**Calculated Debye temperature, elastic constant C13, minimum optical phonon frequency and mean nearest-neighbour distance of crystals that contain cobalt**

SevenNet-0 calculations in SevenNet give the Debye temperature, elastic constant C13, minimum optical phonon frequency and mean nearest-neighbour distance of the 14 crystals that contain cobalt listed here.

| crystal | elastic Debye temperature (K) | C13 (GPa) | min. optical phonon at Γ (cm⁻¹) | mean nearest-neighbour distance (Å) |
|---|---|---|---|---|
| CoNiPt (P4/nmm) | 299.7 | 234.73 | 54.4 | 2.514 |
| CoRuSiGe (P4mm) | 223.6 | 180.49 | 54.9 | 2.466 |
| Ti2V2Mn2FeCo (P4mm) | 302.2 | 173.22 | 84.0 | 2.474 |
| Nb2Co3Mo (R-3m) | 355.7 | 170.83 | 58.4 | 2.588 |
| Co2RhIr (R-3m) | 313.9 | 167.73 | 58.4 | 2.573 |
| ZrCoBC (P4/nmm) | 486.0 | 159.05 | 94.9 | 1.852 |
| Al5CoNi4 (P4/mmm) | 403.0 | 158.71 | 73.9 | 2.487 |
| CoNiRuSi6 (I4mm) | 230.4 | 152.42 | 58.3 | 2.351 |
| Ti3Co3SiGe2 (P-6) | 380.2 | 152.15 | 90.4 | 2.423 |
| Fe3CoNi2 (P4/mmm) | 367.3 | 119.72 | 92.0 | 2.505 |
| Co3Pd4Sn4 (P3m1) | 185.3 | 95.99 | 28.9 | 2.606 |
| Co3Pd (P-6m2) | 359.9 | 93.42 | 55.2 | 2.496 |
| Fe3Co2Pd (P-3m1) | 351.3 | 76.60 | 70.4 | 2.415 |
| Mn2Fe2Co3Pt7 (P4mm) | 250.8 | 59.24 | 26.9 | 2.643 |

The minimum optical phonon frequency ranges from 26.9 cm⁻¹ for Mn2Fe2Co3Pt7 to 94.9 cm⁻¹ for ZrCoBC. A higher Debye temperature tends to go with a higher minimum optical phonon frequency. Against this tendency, Co3Pd has a higher Debye temperature than Ti2V2Mn2FeCo (359.9 K against 302.2 K) and yet a lower minimum optical phonon frequency (55.2 cm⁻¹ against 84.0 cm⁻¹).